The following table summarises calculated Poisson's ratios for 13 crystals of space group Cm, obtained with SevenNet-l3i5 in SevenNet. The mean atomic mass listed in the table is obtained from the formula, not from the calculations.

| crystal | mean atomic mass (u) | Poisson's ratio |
|---|---|---|
| CuAgGeS3 | 57 | 0.364 |
| Hf2Sn2SeS7 | 75 | 0.267 |
| Sc2SiGeO7 | 28 | 0.322 |
| Cu2GeSe3 | 73 | 0.377 |
| NbW4MoC6 | 83 | 0.287 |
| La4SeS3O4 | 66 | 0.321 |
| TaNbAsP | 95 | 0.294 |
| La2SiGeO7 | 45 | 0.358 |
| Cu2SnS3 | 57 | 0.380 |
| Zn2CdNiO4 | 46 | 0.410 |
| Y2SiGeO7 | 36 | 0.326 |
| AlGa5N6 | 38 | 0.266 |
| Si4Ge3SnC2 | 47 | 0.349 |

Among all entries, the highest Poisson's ratio is found for Zn2CdNiO4 and the lowest Poisson's ratio for AlGa5N6, with values of 0.410 and 0.266 respectively. Within this set, the Poisson's ratio of a crystal gives little indication of its mean atomic mass. Comparing La4SeS3O4 with Y2SiGeO7 is instructive here: their Poisson's ratio differs only slightly, 0.321 against 0.326, while their mean atomic mass is clearly different, 66 u against 36 u. A steady rise of the Poisson's ratio is seen in Sc2SiGeO7 0.322, Y2SiGeO7 0.326, La2SiGeO7 0.358, a series whose members differ only in one element taken from successive rows of the same group. The 3 crystals that contain copper have a mean Poisson's ratio of 0.374, while the mean for the remaining crystals is 0.320.